We calculated the band gaps of 6 crystals that contain tin using PW91 as implemented in Quantum ESPRESSO 7.5, and the results are collected in the following table. The crystal structures used in these calculations had previously been relaxed at the r2SCAN level. The mean atomic mass is not a calculated result but follows directly from the chemical formula.

```
crystal,mean atomic mass (u),band gap (eV)
GeSn (NiAs type),96,0.0
SnS2 (I-42d),61,1.9
GeSn (P2/c),96,0.0
AlInSn4N2 (P-6m2),81,0.0
SnH5CI3N2 (Amm2),45,0.8
Si2Ge3Sn (Imm2),65,0.3
```

For the 3 crystals that contain germanium, the mean band gap amounts to 0.1 eV, whereas the other crystals have a mean of 0.9 eV. The mean atomic mass tends to decrease as the band gap increases, so that crystals whose band gap is larger mostly show a lower mean atomic mass. This trend does not hold for every pair, however. Of SnS2 and SnH5CI3N2, SnS2 has the larger band gap (1.9 eV against 0.8 eV), yet its mean atomic mass (61 u) is higher than that of SnH5CI3N2 (45 u).

Compared with measured values, the band gaps from PW91 are usually smaller.